The table lists the shear modulus, elastic constant C13 and formation energy of 18 crystals that contain oxygen, calculated with MACE-MPA-0 in MACE.

<table>
<tr><th>crystal</th><th>structure</th><th>shear modulus (GPa)</th><th>C13 (GPa)</th><th>formation energy (eV/atom)</th></tr>
<tr><td>YScAl2O6</td><td>P4/mmm</td><td>116</td><td>117</td><td>-3.171</td></tr>
<tr><td>Zr2CO</td><td>R-3m</td><td>101</td><td>147</td><td>-1.845</td></tr>
<tr><td>ScAl2InO6</td><td>P-3m1</td><td>95</td><td>132</td><td>-2.915</td></tr>
<tr><td>Y2CuO4</td><td>I4/mmm</td><td>57</td><td>70</td><td>-2.812</td></tr>
<tr><td>CaCdO2</td><td>P4/mmm</td><td>56</td><td>66</td><td>-2.144</td></tr>
<tr><td>La2ReO5</td><td>P4/n</td><td>51</td><td>95</td><td>-2.993</td></tr>
<tr><td>AlRuBi2O6</td><td>R-3</td><td>47</td><td>59</td><td>-1.611</td></tr>
<tr><td>Ba2LaSbO6</td><td>R-3</td><td>43</td><td>81</td><td>-2.777</td></tr>
<tr><td>LaGdTeO2</td><td>P3m1</td><td>43</td><td>61</td><td>-3.009</td></tr>
<tr><td>Mg2GeO4</td><td>I-42d</td><td>39</td><td>77</td><td>-2.447</td></tr>
<tr><td>HfHgCO</td><td>P3m1</td><td>30</td><td>87</td><td>-0.640</td></tr>
<tr><td>CaRu2O6</td><td>P-31m</td><td>30</td><td>41</td><td>-1.567</td></tr>
<tr><td>TiHgB2O6</td><td>R-3</td><td>29</td><td>67</td><td>-2.306</td></tr>
<tr><td>CuBiO2</td><td>P4mm</td><td>21</td><td>23</td><td>-0.879</td></tr>
<tr><td>YCuSeO</td><td>R3m</td><td>20</td><td>38</td><td>-1.809</td></tr>
<tr><td>MgHg3S2O2</td><td>P3m1</td><td>14</td><td>56</td><td>-0.602</td></tr>
<tr><td>Ba3CaAs2O</td><td>P4/mmm</td><td>11</td><td>14</td><td>-1.320</td></tr>
<tr><td>Ag6IClO2</td><td>P4/mmm</td><td>9</td><td>54</td><td>-0.210</td></tr>
</table>

As a rule, the elastic constant C13 is higher where the shear modulus is higher, with some exceptions. CaCdO2 runs against this: its shear modulus is higher than that of HfHgCO (56 GPa against 30 GPa), yet its elastic constant C13 is lower (66 GPa against 87 GPa). Likewise, AlRuBi2O6 does not follow the tendency relative to Mg2GeO4. Its shear modulus is higher (47 GPa against 39 GPa), and its elastic constant C13 is nevertheless lower (59 GPa against 77 GPa). Crystals that contain aluminium, 3 in number, average 86 GPa in shear modulus. The remaining ones average 37 GPa. At 116 GPa, the shear modulus of YScAl2O6 is the highest in the table. That of Ag6IClO2, at 9 GPa, is the lowest.